Below are outward shift of the neighbours, maximum shift of a host atom, defect formation energy and density of states near the Fermi level for 9 point defects in crystals that contain titanium. Every value comes from PBE calculations done in Quantum ESPRESSO.

```
crystal     crystal structure                                            defect  mean outward shift of neighbours (Å)  max. shift of a host atom (Å)  defect formation energy (eV)  DOS within 0.4 eV of the Fermi level (states/eV per atom)
Ti8Si7Ge                 P2/m        Si vacancy (site 3 of 5), cell of 31 atoms                                 -0.02                            0.1                           2.0                                                        0.7
Ti2AlN               P6_3/mmc                N-on-Al antisite, cell of 32 atoms                                 -0.02                            0.1                           2.1                                                        0.5
Ti2Ni            antifluorite               Ti-on-Ni antisite, cell of 24 atoms                                  0.06                            0.1                           2.7                                                        1.6
ZrHf2TiN4                Pmm2         N vacancy (site 1 of 4), cell of 31 atoms                                  0.03                            0.1                           3.3                                                        0.4
HfTiW4                  F-43m                Hf-on-W antisite, cell of 24 atoms                                  0.04                            0.1                           0.8                                                        0.6
HfTiN2                 P4/mmm               Ti-on-Hf antisite, cell of 32 atoms                                 -0.02                            0.1                           0.0                                                        0.4
Hf2Ti3C2N3                R3m        Ti vacancy (site 3 of 3), cell of 39 atoms                                  0.09                            0.1                           6.2                                                        0.3
Ti2P                    P-62m  Ti-on-P antisite (site 1 of 2), cell of 27 atoms                                  0.08                            0.3                           6.0                                                        0.8
HfTi2NbN4                P3m1                      Hf vacancy, cell of 31 atoms                                  0.06                            0.1                           2.1                                                        0.3
```

On the whole, outward shift of the neighbours and defect formation energy rise together. Where the outward shift of the neighbours is larger, the defect formation energy is mostly higher too. Compared with the N-on-Al antisite in Ti2AlN, the Hf-on-W antisite in HfTiW4 has a larger outward shift of the neighbours, 0.04 Å against -0.02 Å, and nevertheless a lower defect formation energy, 0.8 eV against 2.1 eV. A further pair goes against the trend as well. Compared with the N vacancy in ZrHf2TiN4, the Hf vacancy in HfTi2NbN4 has the larger outward shift of the neighbours, 0.06 Å against 0.03 Å, but its defect formation energy, at 2.1 eV, is lower than the 3.3 eV of the N vacancy in ZrHf2TiN4.